Crystals of space group R-3: formation energy and transverse speed of sound

We ran MACE-MPA-0 calculations in MACE for 11 crystals of space group R-3. The table shows the resulting formation energy and transverse speed of sound.

```
crystal      formation energy (eV/atom)  transverse speed of sound (km/s)
SnPb3O6                         −1.3033                             2.304
La4ZrSi2O12                     −3.3157                             3.142
La2MgSiO6                       −3.3001                             3.750
La4AlGa3O12                     −2.9918                             3.515
LaIrPb2O6                       −1.7065                             1.682
ZrZnB2O6                        −2.6385                             3.725
Sr2LaRuO6                       −2.5176                             2.505
La2AlRuO6                       −2.8297                             2.777
Sc2GaInO6                       −2.7281                             3.640
CdHgC2O6                        −1.3143                             1.795
Y2SnPbO6                        −2.5279                             2.668
```

Crystals with a higher transverse speed of sound mostly have a lower formation energy. ZrZnB2O6 and La4ZrSi2O12 break the trend. With 3.725 km/s, the transverse speed of sound of ZrZnB2O6 is higher than the 3.142 km/s of La4ZrSi2O12. The formation energy of ZrZnB2O6 is higher, though: −2.6385 eV/atom against −3.3157 eV/atom. SnPb3O6 and LaIrPb2O6 break the trend too. The transverse speed of sound is 2.304 km/s for SnPb3O6 and 1.682 km/s for LaIrPb2O6, so it is higher for SnPb3O6. The formation energy is −1.3033 eV/atom for SnPb3O6 and −1.7065 eV/atom for LaIrPb2O6, so SnPb3O6's formation energy is higher. Across the table, the transverse speed of sound ranges from 1.682 km/s for LaIrPb2O6 to 3.750 km/s for La2MgSiO6. Calculations like these cannot tell whether each crystal can be made. Some of them exist only on paper.